### Computed volume per atom, effective hole mass and band gap for a set of crystals that contain oxygen

We calculate the volume per atom, effective hole mass and band gap of 15 crystals that contain oxygen with r2SCAN, using the unnamed plane-wave code, and collect the results in the table below. Unlike the other columns, the mean atomic mass comes from the chemical formula, not from a calculation.

| crystal | volume per atom (Å³) | mean atomic mass (u) | hole mass (mₑ) | band gap (eV) |
|---|---|---|---|---|
| Ba4CaZr5O15 (Cmmm) | 14.674 | 51.4 | 1.47 | 3.733 |
| Ba2NbBiO6 (Amm2) | 16.916 | 67.3 | 0.28 | 0.704 |
| V2In4O7 (P-3m1) | 17.388 | 51.8 | 0.20 | 0.538 |
| Pb3O4 (P4_2/mbc) | 18.767 | 97.9 | 1.17 | 1.526 |
| Ti2GeSnO8 (Pmmm) | 10.581 | 34.6 | 1.65 | 1.889 |
| Li8GeO6 (P6_3cm) | 9.226 | 14.9 | 2.36 | 4.388 |
| TiSi2O6 (C222) | 15.567 | 22.2 | 2.10 | 4.699 |
| Rb2KTaNb2O9 (P3m1) | 13.324 | 48.1 | 1.70 | 2.846 |
| LiNbO2 (P6_3/mmc) | 9.522 | 33.0 | 0.66 | 1.844 |
| Ca2LaTaO6 (C2/m) | 14.290 | 49.6 | 2.27 | 3.943 |
| Li2ScInO4 (I-4m2) | 10.530 | 29.7 | 0.86 | 3.658 |
| ScSiO (R-3m) | 14.656 | 29.7 | 0.86 | 0.332 |
| Li8Te3O (Pm-3m) | 18.616 | 37.9 | 0.65 | 1.978 |
| ScInO3 (R-3c) | 12.320 | 41.6 | 0.83 | 2.556 |
| SnPb5O8 (P4_22_12) | 18.171 | 91.6 | 1.26 | 1.806 |

Of all entries, TiSi2O6 shows the largest band gap (4.699 eV) and ScSiO the smallest (0.332 eV). As the effective hole mass rises, the band gap tends to rise too. Compare Pb3O4 and Li8Te3O: the effective hole mass is 1.17 mₑ for Pb3O4 and 0.65 mₑ for Li8Te3O, while the band gap is 1.526 eV and 1.978 eV. So Pb3O4 has the larger effective hole mass but a smaller band gap.